Below are band gap on the k-point mesh and net spin moment per atom of 9 crystals that contain lithium. None of the values is measured. They were computed in VASP 6.6.1 with r2SCAN. All crystal structures come from an earlier relaxation with PBE+U. Gaps under 0.1 eV are given as zero. Mean atomic mass comes from the chemical formula, not from the calculations.

```
crystal      structure  gap on the k-point mesh (eV)  mean atomic mass (u)  net moment per atom (μB)
LiCrSi2O6         C2/c                           2.7                 21.11                     0.300
Li2MnPtO4         P2/c                           1.1                 40.99                     0.000
Li2Nb2Mn2O9       C2/c                           0.9                 30.24                     0.533
Li2Fe2O3      P4_32_12                           0.8                 24.80                     0.000
Na4Li2Co3O6       C2/c                           0.7                 25.24                     0.000
Li3NbFe4O8        C2/m                           0.6                 29.07                     0.000
Li2CrFeF7         Imm2                           0.5                 23.16                     0.091
LiVSbO4         P4_322                           0.4                 34.81                     0.143
Li2Cr3O7        P2_1/m                           0.0                 23.49                     0.500
```

Mean net spin moment per atom: 0.030 μB for the 3 crystals that contain iron, 0.246 μB for all others. There is no clear pattern between the net spin moment per atom and the mean atomic mass in this data.